# Density of states near the Fermi level and mean nearest-neighbour distance in single layers, computed values

We ran PBEsol calculations in Quantum ESPRESSO 7.5 for 8 single layers. The table shows the resulting density of states near the Fermi level and mean nearest-neighbour distance.

| crystal | DOS within 0.2 eV of the Fermi level (states/eV per atom) | mean nearest-neighbour distance (Å) |
|---|---|---|
| WNCl | 0.45 | 2.180 |
| TiPBr | 0.20 | 2.467 |
| VFeBr6 | 1.49 | 2.489 |
| NiTe | 0.99 | 2.502 |
| NbPtTe2Se2 | 0.60 | 2.586 |
| ZrCl | 0.26 | 2.606 |
| HfNbSe4 | 0.41 | 2.607 |
| SrHfTe6 | 0.36 | 3.049 |

Plot mean nearest-neighbour distance against density of states near the Fermi level for these crystals. The points show no clear pattern. VFeBr6 has the highest density of states near the Fermi level in the table, with 1.49 states/eV per atom. TiPBr has the lowest density of states near the Fermi level, with 0.20 states/eV per atom.